Calculated mean nearest-neighbour distance and surface energy for films with (001) faces that contain nitrogen

We calculated the mean nearest-neighbour distance and surface energy of 16 films with (001) faces that contain nitrogen with MACE-MPA-0. The calculations were run in MACE, and the results are collected in the table below.

| crystal | crystal structure | film | mean nearest-neighbour distance (Å) | surface energy (J/m²) |
|---|---|---|---|---|
| Zr2TiN3(001) | Immm | 4.7 Å | 2.165 | 2.554 |
| Hf2TiN3(001) | Immm | 14.0 Å | 2.170 | 2.462 |
| Ti2NbN3(001) | Immm | 13.7 Å | 2.107 | 2.304 |
| HfTiN2(001) | Pmmn | 15.8 Å | 2.170 | 2.270 |
| Ta2N3(001) | Pnma | 8.1 Å | 1.969 | 2.146 |
| Ta3N5(001) | Cmcm | 10.2 Å | 1.956 | 1.718 |
| YIn2N3(001) | Immm | 10.0 Å | 2.289 | 1.619 |
| ScHf4N5(001) | I4/m | 9.0 Å | 2.194 | 1.429 |
| ScN(001) | rock salt | 11.3 Å | 2.199 | 1.403 |
| ScAlN2(001) | I4_1/amd | 8.3 Å | 2.037 | 1.356 |
| AlN(001) | rock salt | 18.2 Å | 2.010 | 1.271 |
| TaNO(001) | P2_1/c | 5.2 Å | 1.951 | 1.230 |
| Sc2AlN3(001) | I4/mmm | 13.1 Å | 2.080 | 1.095 |
| Sc2GaN3(001) | I4/mmm | 19.7 Å | 2.097 | 1.079 |
| YInN2(001) | I4_1/amd | 7.0 Å | 2.328 | 0.936 |
| ScBN2(001) | C2/m | 9.9 Å | 1.628 | 0.600 |

The highest surface energy in the table belongs to Zr2TiN3(001) (2.554 J/m²). The lowest surface energy belongs to ScBN2(001) (0.600 J/m²). For these crystals the mean nearest-neighbour distance and the surface energy appear unrelated, at least in any way that is clear from the table. A mean surface energy of 2.397 J/m² is found for the 4 crystals that contain titanium, against 1.323 J/m² for all other crystals in the table.